# Calculated substitution energy and change in volume per atom for phosphorus-doped crystals

We calculated the substitution energy and change in volume per atom of 10 phosphorus-doped crystals with PET-OMat-S, using UPET. The results are collected in the table.

```
crystal   crystal structure                                                            defect  substitution energy (eV)  change in volume (%)
Cd3As2             P4_2/nmc                                         P-doped, cell of 40 atoms                      0.07                  -0.6
SiC                  P6_3mc                                         P-doped, cell of 48 atoms                      0.80                  -0.5
HfCu2Se3               C2/m                                         P-doped, cell of 24 atoms                      0.68                  -1.7
SiGe2Pb                 R3m                                         P-doped, cell of 28 atoms                      0.42                  -0.3
Si7C                   Amm2                                         P-doped, cell of 32 atoms                     -1.85                   3.2
GeSn7                 P-43m                                         P-doped, cell of 32 atoms                      0.31                   0.0
SiGe2                  Imm2                                         P-doped, cell of 30 atoms                      0.15                   0.0
Ge2Se3S                  C2  P-doped, +2% biaxial strain in the (100) plane, cell of 36 atoms                      1.42                  -0.5
Si7Ge6Sn                R3m                                         P-doped, cell of 42 atoms                      0.28                   0.0
RuB2                   Pmmn                                         P-doped, cell of 24 atoms                      1.22                   3.8
```

At the top of the range for change in volume per atom was P-doped RuB2 with 3.8 %. At the bottom was P-doped HfCu2Se3 with -1.7 %. We found no clear connection between the substitution energy and the change in volume per atom of these crystals.